None of the values below were measured. The estimated Vickers hardness and bulk modulus of these 8 crystals that contain gallium were calculated with PET-MAD-S 1.6 in UPET 0.3.1.

| crystal | structure | estimated Vickers hardness (GPa) | bulk modulus (GPa) |
|---|---|---|---|
| AlGa2P2N | Cm | 10 | 101 |
| Al5GaAs3P3 | Cm | 7 | 73 |
| GaAl3As4 | Pm | 6 | 68 |
| AlGa4InAs6 | C222 | 6 | 62 |
| Ga2In2SbP3 | Pm | 5 | 61 |
| GaIn5SbP5 | Pmm2 | 4 | 62 |
| GaIn3As4 | P-43m | 4 | 57 |
| Ga2In4Sb3As3 | C2 | 4 | 50 |

As a rule, estimated Vickers hardness and bulk modulus rise together in this table. Ga2In2SbP3 and GaIn5SbP5 go against this tendency. Ga2In2SbP3 has the higher estimated Vickers hardness (5 GPa against 4 GPa), yet its bulk modulus is lower than that of GaIn5SbP5: 61 GPa compared with 62 GPa.